The work function, density of states near the Fermi level and net spin moment per atom of films with (111) faces that contain cobalt

Here we look at 6 films with (111) faces that contain cobalt. For each one, the table gives the work function, density of states near the Fermi level and net spin moment per atom as calculated with PBEsol using SIESTA 5.4.2.

```
crystal,crystal structure,film,work function (eV),DOS within 0.2 eV of the Fermi level (states/eV per atom),net moment per atom (μB)
CoCu2(111),fluorite,15.6 Å,4.72,1.67,0.54
Co2Pd3(111),–,"11 Å, Co at the surface",4.44,1.21,0.99
Co(111),fcc,10.0 Å,5.03,1.12,1.64
Ti2Co3Pt3(111),–,"8 Å, Pt at the surface",5.28,0.88,0.39
CoNi6Cu(111),–,"8 Å, Co at the surface",4.93,1.37,0.68
Ti2Co3Rh3(111),–,"8 Å, Rh at the surface",4.90,1.22,0.20
```

The largest net spin moment per atom belongs to Co(111), at 1.64 μB. At the other end sits Ti2Co3Rh3(111), whose net spin moment per atom of 0.20 μB is the smallest in the table. A first guess might be that net spin moment per atom and density of states near the Fermi level go together, but in this table they show no clear relation.